We calculated the density and mean nearest-neighbour distance of 8 elemental crystals with rSCAN, using GPAW 26.7.0, and collected the results in the table.

```
crystal  structure  density (g/cm³)  mean nearest-neighbour distance (Å)
La             hcp             6.07                               3.7345
Pb             bcc            11.05                               3.4331
Sn        I4_1/amd             7.17                               3.0370
Li             bcc             0.54                               3.0226
Sn         diamond             5.59                               2.8403
Te          P3_121             5.88                               2.8247
Ge         diamond             5.27                               2.4591
C             Ia-3             3.60                               1.4450
```

Crystals with a higher density mostly have a larger mean nearest-neighbour distance as well. One pair that goes against it is Te (density 5.88 g/cm³, mean nearest-neighbour distance 2.8247 Å) and Li (density 0.54 g/cm³, mean nearest-neighbour distance 3.0226 Å). Te has the higher density, yet its mean nearest-neighbour distance is smaller. Among these crystals, Li has the lowest density (0.54 g/cm³) and Pb the highest (11.05 g/cm³).